For 6 crystals that contain lead, the electronic permittivity, maximum zone-centre phonon frequency without LO shift, formation energy and effective hole mass were calculated with PBEsol using VASP. The results are tabulated below.

```json
[
  {"crystal": "CaPbF4", "structure": "R-3m", "electronic relative permittivity": 2.9, "max. phonon at Γ, no LO shift (cm⁻¹)": 323, "formation energy (eV/atom)": -3.1435, "hole mass (mₑ)": 4.535},
  {"crystal": "HfTiPb2O6", "structure": "Imm2", "electronic relative permittivity": 6.9, "max. phonon at Γ, no LO shift (cm⁻¹)": 810, "formation energy (eV/atom)": -2.5296, "hole mass (mₑ)": 0.492},
  {"crystal": "TaAlPb2O6", "structure": "P4/mmm", "electronic relative permittivity": 6.7, "max. phonon at Γ, no LO shift (cm⁻¹)": 736, "formation energy (eV/atom)": -2.3056, "hole mass (mₑ)": 0.457},
  {"crystal": "Ca2PbO4", "structure": "Pbam", "electronic relative permittivity": 4.7, "max. phonon at Γ, no LO shift (cm⁻¹)": 538, "formation energy (eV/atom)": -2.2898, "hole mass (mₑ)": 1.763},
  {"crystal": "WPbO4", "structure": "I4_1/a", "electronic relative permittivity": 5.1, "max. phonon at Γ, no LO shift (cm⁻¹)": 895, "formation energy (eV/atom)": -1.9469, "hole mass (mₑ)": 1.395},
  {"crystal": "CdPb2Te2Se", "structure": "P3m1", "electronic relative permittivity": 9.2, "max. phonon at Γ, no LO shift (cm⁻¹)": 146, "formation energy (eV/atom)": -0.2420, "hole mass (mₑ)": 0.512}
]
```

- A larger effective hole mass tended to go with a lower electronic permittivity in this table.
- One case ran the other way: CdPb2Te2Se, with the larger effective hole mass (0.512 mₑ against 0.457 mₑ for TaAlPb2O6), had an electronic permittivity of 9.2, higher than the 6.7 of TaAlPb2O6.
- The effective hole mass was largest for CaPbF4 (4.535 mₑ) and smallest for TaAlPb2O6 (0.457 mₑ).